## Calculated maximum atomic spin moment and degree of spin polarisation near the Fermi level for crystals that contain cobalt

The table lists the maximum atomic spin moment and degree of spin polarisation near the Fermi level of 12 crystals that contain cobalt, calculated with r2SCAN in the unnamed plane-wave code. The structures are relaxed with PBEsol first and then used as they are. The formula alone sets the mean atomic mass, so this column is not a calculated result.

```
crystal,structure,max. spin moment of an atom (μB),mean atomic mass (u),degree of spin polarisation (%)
Co2Cu,P2/m,1.951,60,59.8
MgCoPt2O4,P2/m,0.215,67,34.6
Co2CuAg3Sn2,Amm2,1.678,93,29.7
Co3Ag3Sn2,P4mm,1.915,92,57.2
In2Co3Cu3Bi2,Pmm2,1.554,102,35.7
AlCo2,P-3m1,2.180,48,36.8
Lu2FeCoC2,Pmmm,1.503,81,7.1
CoNi2Pt,Cmmm,2.067,93,61.3
Co3Ni4Pt,P2/m,2.026,76,67.9
NbCoCu,Imma,1.411,72,5.0
Al2Co3Cu3,Fmmm,1.343,53,35.7
CoPt,P4/mmm,2.168,127,60.4
```

- Co3Ni4Pt tops the table in degree of spin polarisation near the Fermi level with 67.9 %. NbCoCu sits at the bottom with 5.0 %.
- In general, where the maximum atomic spin moment is larger, the degree of spin polarisation near the Fermi level is higher too.
- Compare AlCo2 and Co3Ni4Pt. The maximum atomic spin moment of AlCo2 is larger, 2.180 μB against 2.026 μB, yet its degree of spin polarisation near the Fermi level of 36.8 % is lower than the 67.9 % of Co3Ni4Pt.
- Splitting the table, the 4 crystals that contain platinum give a mean degree of spin polarisation near the Fermi level of 56.0 %, the remaining ones 33.4 %.